The table lists the distance to the site's neighbours and change in volume per atom of 8 point defects in crystals that contain aluminium, calculated with optB88-vdW in CP2K.

```json
[
  {"crystal": "Nb6AlIn", "crystal structure": "Pm-3", "defect": "16.7% Ta", "mean distance to neighbours (Å)": 3.06, "change in volume (%)": -0.1},
  {"crystal": "Nb2AlCu", "crystal structure": "Pmmm", "defect": "25% Zn, +1% biaxial strain in the (001) plane", "mean distance to neighbours (Å)": 2.84, "change in volume (%)": 0.6},
  {"crystal": "AlPt3", "crystal structure": "Cu3Au type", "defect": "Ge-doped, cell of 32 atoms", "mean distance to neighbours (Å)": 2.82, "change in volume (%)": 0.6},
  {"crystal": "AlRu", "crystal structure": "CsCl type", "defect": "Au-doped, cell of 32 atoms", "mean distance to neighbours (Å)": 2.65, "change in volume (%)": 1.3},
  {"crystal": "VAlFe2", "crystal structure": "Immm", "defect": "6.25% Zn, +2% biaxial strain in the (110) plane", "mean distance to neighbours (Å)": 2.54, "change in volume (%)": 0.7},
  {"crystal": "AlGa2As3", "crystal structure": "P3m1", "defect": "Zn-doped, cell of 36 atoms", "mean distance to neighbours (Å)": 2.49, "change in volume (%)": 0.0},
  {"crystal": "ScAlN2", "crystal structure": "R-3m", "defect": "12.5% Si", "mean distance to neighbours (Å)": 2.45, "change in volume (%)": 14.7},
  {"crystal": "Nb2AlMo2C3", "crystal structure": "P6_3/mmc", "defect": "25% W", "mean distance to neighbours (Å)": 2.10, "change in volume (%)": -0.1}
]
```

The change in volume per atom does not follow the distance to the site's neighbours in any clear way here.